The table below lists the longitudinal speed of sound, volume per atom and elastic constant C11 of 18 crystals with the rock-salt structure. All values were calculated with LDA in SIESTA.

| crystal | longitudinal speed of sound (km/s) | volume per atom (Å³) | C11 (GPa) |
|---|---|---|---|
| TaN | 5.877 | 10.28 | 819.1 |
| TiC | 10.378 | 9.73 | 593.7 |
| HgSe | 3.525 | 22.20 | 162.4 |
| LiCl | 6.010 | 15.40 | 85.2 |
| MgTe | 4.404 | 25.50 | 112.6 |
| AlN | 11.990 | 8.10 | 489.2 |
| SnS | 4.640 | 23.38 | 169.7 |
| PbO | 3.959 | 17.08 | 204.2 |
| TiP | 7.877 | 14.68 | 374.3 |
| TiAs | 6.033 | 16.61 | 316.9 |
| CrN | 8.335 | 8.02 | 615.3 |
| VC | 10.344 | 8.63 | 727.0 |
| ZrGe | 5.411 | 19.47 | 314.5 |
| NbN | 7.984 | 10.40 | 751.4 |
| GeTe | 4.389 | 25.97 | 181.2 |
| CuO | 6.494 | 8.81 | 327.8 |
| GaN | 8.101 | 9.30 | 411.8 |
| GeSn | 3.769 | 23.19 | 152.7 |

A larger volume per atom usually goes together with a lower longitudinal speed of sound in this table. The tendency does not hold for MgTe and HgSe: MgTe has the larger volume per atom, 25.50 Å³ against 22.20 Å³, but a higher longitudinal speed of sound, 4.404 km/s against 3.525 km/s. The volume per atom ranges from 8.02 Å³ for CrN to 25.97 Å³ for GeTe. Among the 3 entries that contain germanium, the mean volume per atom is 22.88 Å³. Among the other entries, it is 13.87 Å³. The volume per atom hardly separates AlN (8.10 Å³) from CrN (8.02 Å³). The longitudinal speed of sound does, with 11.990 km/s against 8.335 km/s.